The table lists the Young's modulus, elastic constant C11 and transverse speed of sound of 17 crystals of space group R3m. All values were calculated with PET-OMat-S in UPET.

| crystal | Young's modulus (GPa) | C11 (GPa) | transverse speed of sound (km/s) |
|---|---|---|---|
| ZrHf2Ge2O10 | 190.5 | 322.8 | 2.954 |
| AlHgSbS | 55.4 | 71.6 | 1.975 |
| HfNb4C2N3 | 333.2 | 431.0 | 3.790 |
| MgZn4Se5 | 63.2 | 91.8 | 2.284 |
| Al4CdAs4Te | 79.2 | 106.3 | 2.717 |
| Mg2TeS | 36.8 | 65.8 | 2.110 |
| Mg2Zn5CdTe8 | 44.4 | 63.7 | 1.850 |
| Nb4CrCN4 | 305.1 | 384.0 | 3.942 |
| Nb4MoCN4 | 219.7 | 307.4 | 3.184 |
| Si7Sn3 | 100.7 | 121.0 | 3.313 |
| In7As5P2 | 69.4 | 92.5 | 2.308 |
| Si6SnC7 | 352.9 | 402.0 | 6.176 |
| NiCuTeSe | 77.7 | 123.6 | 1.942 |
| B5Sb3As2 | 208.2 | 229.3 | 3.954 |
| Co2NiPd2 | 198.2 | 313.1 | 2.727 |
| AlIn4As2P3 | 77.0 | 102.1 | 2.571 |
| HfVSiC | 143.9 | 245.7 | 2.546 |

Top of the range in transverse speed of sound: Si6SnC7, 6.176 km/s. Bottom: Mg2Zn5CdTe8, 1.850 km/s. In most cases, where the transverse speed of sound is higher, the Young's modulus is higher. Compare MgZn4Se5 and NiCuTeSe. MgZn4Se5 has the higher transverse speed of sound, 2.284 km/s against 1.942 km/s. Its Young's modulus, 63.2 GPa, is still lower than the 77.7 GPa of NiCuTeSe. Group 1: the 5 crystals that contain carbon, mean transverse speed of sound 3.928 km/s. Group 2: all others, mean transverse speed of sound 2.559 km/s. Not every crystal here is known to be makeable. Some exist only on paper. These calculations do not settle that question.